Volume per atom and density across crystals of space group Pnma

Below you'll find volume per atom and density for 15 crystals of space group Pnma. These are calculated values (PET-OMAD-S+D3(BJ), run in UPET). The mean atomic mass column comes straight from the formula, not from the calculations.

```
crystal   volume per atom (Å³)  density (g/cm³)  mean atomic mass (u)
N2O                       15.9              1.5                 14.67
AlHO2                      7.2              3.5                 15.00
Li3VO4                    10.3              2.7                 16.97
ScHO2                      9.4              3.4                 19.49
TiSO5                     13.5              2.8                 22.85
GaHO2                      8.0              5.3                 25.68
ZnSO4                     11.2              4.0                 26.91
YHO2                      11.5              4.4                 30.48
NaTaO3                    11.5              7.3                 50.39
SrSnS3                    21.2              4.7                 60.50
CuSbS2                    19.1              5.4                 62.36
BiF3                      13.1              8.4                 66.49
BaZn2As2                  21.5              6.4                 83.59
CuSbSe2                   21.9              6.5                 85.81
CuSbTe2                   26.6              6.9                110.13
```

Of all the crystals listed, CuSbTe2 has the largest volume per atom and AlHO2 the smallest volume per atom: 26.6 Å³ and 7.2 Å³, respectively. Broadly, the crystals with a higher mean atomic mass are the ones with a larger volume per atom, though there are exceptions. GaHO2 and N2O go against it. The mean atomic mass of GaHO2 is higher than that of N2O (25.68 u and 14.67 u), but the volume per atom of GaHO2 is smaller: 8.0 Å³ compared with 15.9 Å³.